**Computed band gaps, crystals of space group R3m that contain phosphorus**

The data set covers 6 crystals of space group R3m that contain phosphorus. Their band gaps are computed values, from LDA calculations run in FLEUR MaX-R8.1. Structures were taken as relaxed with r2SCAN prior to the calculations reported here. Mean atomic masses are included for reference and are derived from the formulae, not from the calculations.

| crystal | band gap (eV) | mean atomic mass (u) |
|---|---|---|
| ZnAlPSe | 1.82 | 50.6 |
| Al3Ga2As3P2 | 1.16 | 50.7 |
| B2PN | 0.31 | 16.7 |
| AlTlAsP | 0.00 | 84.3 |
| Ga7Sb2As2P3 | 0.00 | 69.6 |
| CdSnAsP | 0.00 | 84.3 |

Sorting the table by mean atomic mass shows that the band gap is mostly smaller where the mean atomic mass is higher, though not in every case. ZnAlPSe and B2PN go against this tendency. The mean atomic mass of ZnAlPSe is higher (50.6 u compared with 16.7 u), but its band gap, at 1.82 eV, is larger than the 0.31 eV of B2PN. The calculations say nothing about whether all of these crystals can be made. Some have only ever been proposed in theory.